### Crystals that contain oxygen: band gap, mean nearest-neighbour distance and density

The values in the table are computed ones: the band gap, mean nearest-neighbour distance and density of 9 crystals that contain oxygen, from MS1 runs in VASP. Unlike the other columns, the mean atomic mass needs no calculation. It follows from the formula.

| crystal | structure | band gap (eV) | mean atomic mass (u) | mean nearest-neighbour distance (Å) | density (g/cm³) |
|---|---|---|---|---|---|
| YBiO3 | P3m1 | 2.676 | 69 | 2.32 | 7.8 |
| ReO3 | ReO3 type | 0.000 | 59 | 1.88 | 7.3 |
| RuO2 | rutile | 0.000 | 44 | 1.94 | 7.0 |
| In2O3 | C2/m | 1.256 | 56 | 2.10 | 6.9 |
| SrBi2O6 | P-31m | 1.570 | 67 | 2.18 | 6.7 |
| LaCuO2 | R-3m | 2.841 | 59 | 1.97 | 5.4 |
| Ge2N2O | Cmc2_1 | 3.329 | 38 | 1.78 | 4.6 |
| Si3GeN4O2 | P1 | 4.855 | 24 | 1.68 | 3.3 |
| Si2N2O | Cmc2_1 | 5.647 | 20 | 1.67 | 2.8 |

- The largest mean nearest-neighbour distance belongs to YBiO3 (2.32 Å), the smallest mean nearest-neighbour distance to Si2N2O (1.67 Å).
- There is a tendency in the table: a larger mean nearest-neighbour distance mostly comes with a higher mean atomic mass.
- The tendency does not hold for In2O3 and ReO3. The mean nearest-neighbour distance of In2O3 is larger, 2.10 Å compared with 1.88 Å, but its mean atomic mass, 56 u, is lower than that of ReO3, 59 u.